Calculated formation energy, mean nearest-neighbour distance and density for crystals that contain sulfur

For 14 crystals that contain sulfur, the table gives the formation energy, mean nearest-neighbour distance and density as calculated in SIESTA 5.4.2 at the PW91 level. The mean atomic mass is not a calculated result. It follows directly from the formula.

| crystal | structure | mean atomic mass (u) | formation energy (eV/atom) | mean nearest-neighbour distance (Å) | density (g/cm³) |
|---|---|---|---|---|---|
| Mg4CdS5 | R3m | 36.99 | -1.39 | 2.4901 | 2.6 |
| Mg3CdS4 | Amm2 | 39.20 | -1.26 | 2.4834 | 2.6 |
| Sr2TiNbS6 | P4/mmm | 50.84 | -1.61 | 2.5911 | 3.7 |
| Li2Sb2SeS3 | Pm | 54.07 | -0.69 | 2.5976 | 3.9 |
| Mg2HgSeS2 | Imm2 | 65.38 | -1.06 | 2.5274 | 4.2 |
| Li2Sb2Se3S | Pm | 65.80 | -0.66 | 2.6695 | 4.5 |
| Zn3Cd2TeS4 | R3m | 67.68 | -0.63 | 2.4605 | 4.6 |
| CuSbS2 | Pnma | 62.36 | -0.26 | 2.3747 | 4.8 |
| Sn2SeS | R-3m | 87.11 | -0.50 | 2.9764 | 5.4 |
| BaPbSO5 | Cm | 57.07 | -1.84 | 1.8357 | 5.4 |
| PbSnS2 | Pmm2 | 97.51 | -0.63 | 2.8910 | 6.1 |
| CdHgSeS | R3m | 106.01 | -0.53 | 2.5829 | 6.4 |
| Pb8Se5S3 | C2/m | 134.29 | -0.64 | 3.0575 | 7.6 |
| Pb6Se5S | C2/m | 139.18 | -0.64 | 3.0726 | 7.7 |

For the 4 entries that contain lead, the mean density comes to 6.7 g/cm³. The other entries average 4.3 g/cm³. There is a tendency for the mean atomic mass to be higher when the density is higher.

BaPbSO5 and Li2Sb2Se3S go against this tendency. BaPbSO5 has the higher density (5.4 g/cm³ against 4.5 g/cm³), yet its mean atomic mass is lower: 57.07 u against 65.80 u. The lower density of Li2Sb2Se3S compared with BaPbSO5 comes from its larger volume per atom, 24.24 Å³ against 17.51 Å³. This outweighs the heavier atoms of Li2Sb2Se3S.

Keep in mind that such calculations do not show whether a crystal can be made. Some of the crystals listed exist only on paper.